Calculations with PBEsol+U in VASP gave the densities of states near the Fermi level shown here. The set covers 8 crystals of two elements. The input structures had been relaxed with PBEsol first. Mean atomic mass comes from the formula, not from the calculations.

| crystal | mean atomic mass (u) | DOS within 0.2 eV of the Fermi level (states/eV per atom) |
|---|---|---|
| CrO2 (P4_2/mnm) | 28.0 | 0.133 |
| ErNb (WC type) | 130.1 | 1.196 |
| FeF2 (rutile) | 31.3 | 0.454 |
| WO2 (P4_2/mnm) | 71.9 | 0.250 |
| Gd2C (R-3m) | 108.8 | 0.605 |
| CuF2 (rutile) | 33.8 | 0.548 |
| VO2 (rutile) | 27.6 | 0.502 |
| ErTa (WC type) | 174.1 | 1.039 |

In most cases, where the density of states near the Fermi level is higher, the mean atomic mass is higher. VO2 goes against this. Its density of states near the Fermi level is higher than that of WO2 (0.502 states/eV per atom against 0.250 states/eV per atom). Yet its mean atomic mass is lower (27.6 u against 71.9 u).